Crystals of four elements: Debye temperature, bulk modulus and volume per atom

This table lists Debye temperature, bulk modulus and volume per atom for 11 crystals of four elements, all calculated with PBEsol in VASP.

\begin{tabular}{lrrrr}
\hline
crystal & structure & elastic Debye temperature (K) & bulk modulus (GPa) & volume per atom (Å³) \\
\hline
TiSi2GeO8 & C2 & 376.20 & 8.83 & 16.53 \\
Cs2PdPt2S4 & C2/m & 141.35 & 23.83 & 26.27 \\
K4AgAuP2 & C2/m & 196.05 & 25.55 & 27.23 \\
BaSrPCl & P4/mmm & 256.64 & 39.81 & 30.57 \\
Sn4PbTe4Se & I4/mmm & 212.06 & 48.11 & 30.54 \\
AlGa3BiSb3 & Pmm2 & 230.06 & 48.61 & 29.49 \\
Sc2Ag2TeSe3 & Fmm2 & 124.65 & 52.21 & 27.97 \\
Zn3HgSeS3 & R3m & 261.48 & 69.97 & 21.44 \\
Al2Ag2SeS3 & C2 & 258.61 & 70.50 & 21.45 \\
Ca4ZnCdN4 & Cmmm & 444.60 & 84.97 & 16.27 \\
Sr2YFeO6 & Fm-3m & 480.30 & 153.46 & 12.81 \\
\hline
\end{tabular}

Volume per atom and Debye temperature mostly pull in opposite directions in this table. It doesn't hold for BaSrPCl compared with Cs2PdPt2S4. Its volume per atom is larger (30.57 Å³ against 26.27 Å³), yet its Debye temperature, at 256.64 K, is higher than that of Cs2PdPt2S4, at 141.35 K. Compare Sn4PbTe4Se with Sc2Ag2TeSe3 as well: Sn4PbTe4Se has a larger volume per atom, 30.54 Å³ against 27.97 Å³, and still its Debye temperature of 212.06 K is higher than the 124.65 K we get for Sc2Ag2TeSe3. BaSrPCl has the largest volume per atom here, 30.57 Å³. At the other end is Sr2YFeO6, with 12.81 Å³.